For 9 crystals of space group P-3m1, the maximum zone-centre phonon frequency without LO shift and mean nearest-neighbour distance were calculated with PET-OMat-S, using UPET 0.3.1, and are summarised in the table.

\begin{tabular}{lrr}
\hline
crystal & max. phonon at Γ, no LO shift (cm⁻¹) & mean nearest-neighbour distance (Å) \\
\hline
LiAuSi2B2 & 757.77 & 2.2412 \\
Co3B & 629.95 & 2.1268 \\
ZrRu5N6 & 591.07 & 2.1202 \\
ZrV2N3 & 569.79 & 2.1253 \\
TiMoN2 & 562.43 & 2.1480 \\
VCo2Si6 & 396.07 & 2.3270 \\
BaCaLi2Sb2 & 346.59 & 3.0281 \\
Sn2PbS3 & 222.52 & 2.9367 \\
MnWSb2 & 183.09 & 2.7679 \\
\hline
\end{tabular}

At the ends of the range of the maximum zone-centre phonon frequency without LO shift stand LiAuSi2B2 (757.77 cm⁻¹) and MnWSb2 (183.09 cm⁻¹). The maximum zone-centre phonon frequency without LO shift and the mean nearest-neighbour distance tend to move in opposite directions, a higher maximum zone-centre phonon frequency without LO shift usually being accompanied by a smaller mean nearest-neighbour distance. The tendency does not hold for LiAuSi2B2 compared with ZrV2N3. With maximum zone-centre phonon frequency without LO shift values of 757.77 cm⁻¹ and 569.79 cm⁻¹, their mean nearest-neighbour distances are 2.2412 Å and 2.1253 Å, so the mean nearest-neighbour distance of LiAuSi2B2 is larger.